Calculated density, formation energy, mean nearest-neighbour distance and band gap for crystals that contain lithium

For 9 crystals that contain lithium, the density, formation energy, mean nearest-neighbour distance and band gap were calculated with PBE+D3(BJ) using Quantum ESPRESSO, and the results are collected in the table below.

| crystal | density (g/cm³) | formation energy (eV/atom) | mean nearest-neighbour distance (Å) | band gap (eV) |
|---|---|---|---|---|
| LiC12 (P6/mmm) | 2.27 | -0.0717 | 1.4978 | 0.00 |
| Li2Ag4S3 (P-3m1) | 5.80 | -0.3340 | 2.5370 | 0.00 |
| LiSbSe2 (P4/nmm) | 5.15 | -0.6206 | 2.6780 | 0.00 |
| LiAsBr4 (R-3m) | 4.63 | -0.7594 | 2.7231 | 0.00 |
| LiBiBr4 (R-3m) | 5.41 | -0.9415 | 2.8755 | 0.00 |
| Li2CuBr2Cl (P3m1) | 4.15 | -1.2718 | 2.5943 | 2.18 |
| LiAlBr4 (Cmmm) | 3.98 | -1.4119 | 2.5091 | 2.36 |
| LiGaO2 (P4mm) | 3.51 | -1.5696 | 1.8951 | 0.00 |
| Li2MgO2 (P-3m1) | 2.81 | -2.2939 | 1.9456 | 5.29 |

The formation energy ranges from -2.2939 eV/atom for Li2MgO2 up to -0.0717 eV/atom for LiC12. The band gap and the formation energy broadly move in opposite directions: entries whose band gap is larger mostly have a formation energy that is lower. An exception is Li2CuBr2Cl compared with LiGaO2: although the band gap of Li2CuBr2Cl is larger (2.18 eV against 0.00 eV), its formation energy is higher (-1.2718 eV/atom against -1.5696 eV/atom).